## Crystals of space group P4/mmm: density and volume per atom

Listed below are 11 crystals of space group P4/mmm together with their density and volume per atom, as calculated in VASP 6.6.1 at the PBE level. The column of mean atomic masses needs no calculation, since it comes straight from the formula.

\begin{tabular}{lrrr}
\hline
crystal & mean atomic mass (u) & density (g/cm³) & volume per atom (Å³) \\
\hline
Ta5Br3 & 143.1 & 9.9 & 24.0 \\
TiTa2 & 136.6 & 12.0 & 18.8 \\
KAg4Sb3 & 104.5 & 6.6 & 26.3 \\
GeI & 99.8 & 6.2 & 26.9 \\
WSiGe4 & 83.7 & 7.4 & 18.7 \\
InReS4 & 71.5 & 6.4 & 18.7 \\
Al5Cu3 & 40.7 & 4.7 & 14.5 \\
ScSi2 & 33.7 & 2.8 & 20.2 \\
TiC & 29.9 & 5.0 & 9.9 \\
Si5Cl & 29.3 & 2.3 & 21.6 \\
TiBeH2 & 14.7 & 3.3 & 7.3 \\
\hline
\end{tabular}

The density and the mean atomic mass tend to rise together: a higher density mostly goes with a higher mean atomic mass. The trend does not hold for TiTa2 and Ta5Br3. Although the density of TiTa2 is higher (12.0 g/cm³ against 9.9 g/cm³), its mean atomic mass of 136.6 u is lower than the 143.1 u of Ta5Br3. Why is Ta5Br3 less dense than TiTa2 when its atoms are heavier? Because each atom occupies more space, 24.0 Å³ against 18.8 Å³. As density is mean atomic mass over volume per atom, that settles it. Of the crystals listed, TiTa2 has the highest density (12.0 g/cm³) and Si5Cl the lowest (2.3 g/cm³).